The table lists 13 point defects in crystals that contain antimony together with their maximum shift of a host atom, outward shift of the neighbours and defect formation energy. All values were calculated with PET-OMat-S in UPET 0.3.1.

```json
[
  {"crystal": "BiSbTe3", "crystal structure": "–", "defect": "Te-on-Sb antisite, sheet, cell of 20 atoms", "max. shift of a host atom (Å)": 0.06, "mean outward shift of neighbours (Å)": -0.02, "defect formation energy (eV)": 0.816},
  {"crystal": "Mg2GaIr4Sb", "crystal structure": "R-3m", "defect": "Ir vacancy (14-fold site), cell of 31 atoms", "max. shift of a host atom (Å)": 0.13, "mean outward shift of neighbours (Å)": -0.04, "defect formation energy (eV)": -0.075},
  {"crystal": "AlIn6Sb7", "crystal structure": "R3", "defect": "Al-on-In antisite (site 2 of 2), cell of 42 atoms", "max. shift of a host atom (Å)": 0.14, "mean outward shift of neighbours (Å)": -0.13, "defect formation energy (eV)": 0.003},
  {"crystal": "Ga2SbP", "crystal structure": "P-4m2", "defect": "Ga-on-P antisite, cell of 32 atoms", "max. shift of a host atom (Å)": 0.15, "mean outward shift of neighbours (Å)": 0.05, "defect formation energy (eV)": 1.357},
  {"crystal": "In4SbAs2P", "crystal structure": "Cmmm", "defect": "Sb vacancy, cell of 31 atoms", "max. shift of a host atom (Å)": 0.16, "mean outward shift of neighbours (Å)": 0.05, "defect formation energy (eV)": -0.415},
  {"crystal": "GaBSbN", "crystal structure": "P3m1", "defect": "Ga-on-Sb antisite, cell of 36 atoms", "max. shift of a host atom (Å)": 0.23, "mean outward shift of neighbours (Å)": -0.05, "defect formation energy (eV)": -0.174},
  {"crystal": "GeSb2Te4", "crystal structure": "–", "defect": "Sb vacancy (site 2 of 2), sheet, cell of 27 atoms", "max. shift of a host atom (Å)": 0.27, "mean outward shift of neighbours (Å)": -0.05, "defect formation energy (eV)": 0.953},
  {"crystal": "BiSbTe2S", "crystal structure": "–", "defect": "Te vacancy (next to 1 Bi and 2 Sb), sheet, cell of 19 atoms", "max. shift of a host atom (Å)": 0.41, "mean outward shift of neighbours (Å)": -0.18, "defect formation energy (eV)": 1.541},
  {"crystal": "Al3SbAs2", "crystal structure": "P3m1", "defect": "Sb vacancy (site 2 of 2), cell of 35 atoms", "max. shift of a host atom (Å)": 0.51, "mean outward shift of neighbours (Å)": -0.25, "defect formation energy (eV)": 2.416},
  {"crystal": "Al3SbAsP", "crystal structure": "P3m1", "defect": "Al vacancy (next to 3 P and 1 Sb), cell of 23 atoms", "max. shift of a host atom (Å)": 0.55, "mean outward shift of neighbours (Å)": -0.15, "defect formation energy (eV)": 3.442},
  {"crystal": "Al4SbAsP2", "crystal structure": "P-42m", "defect": "As vacancy, cell of 31 atoms", "max. shift of a host atom (Å)": 0.57, "mean outward shift of neighbours (Å)": -0.28, "defect formation energy (eV)": 2.742},
  {"crystal": "GaBSb2", "crystal structure": "R3m", "defect": "Sb vacancy (next to 1 B and 3 Ga), cell of 27 atoms", "max. shift of a host atom (Å)": 0.68, "mean outward shift of neighbours (Å)": -0.36, "defect formation energy (eV)": 1.008},
  {"crystal": "Al5InSb6", "crystal structure": "Pm", "defect": "Sb vacancy (site 4 of 6), cell of 23 atoms", "max. shift of a host atom (Å)": 1.06, "mean outward shift of neighbours (Å)": -0.21, "defect formation energy (eV)": 2.802}
]
```

Look at the column for the defect formation energy. Its largest entry, 3.442 eV, is that of the Al vacancy in Al3SbAsP. Its smallest entry, -0.415 eV, is that of the Sb vacancy in In4SbAs2P. There is a general trend between the maximum shift of a host atom and the defect formation energy. It is not strict, but a larger maximum shift of a host atom mostly means a higher defect formation energy. An exception to the trend: the Sb vacancy in In4SbAs2P has a larger maximum shift of a host atom than the Te-on-Sb antisite in BiSbTe3 (0.16 Å against 0.06 Å), but a lower defect formation energy (-0.415 eV against 0.816 eV). We find the same kind of exception for the Sb vacancy in GaBSb2 and the Sb vacancy in Al3SbAs2. Here the Sb vacancy in GaBSb2 has the larger maximum shift of a host atom, 0.68 Å compared with 0.51 Å. Its defect formation energy should then follow the tendency. Instead, the defect formation energy of the Sb vacancy in GaBSb2 is lower, at 1.008 eV compared with 2.416 eV for the Sb vacancy in Al3SbAs2. We now average the defect formation energy over two groups. For the 5 crystals that contain aluminium, the mean is 2.281 eV. For all others it is 0.626 eV.

All defects here carry no charge. The energies refer to exchange of atoms with the pure elements.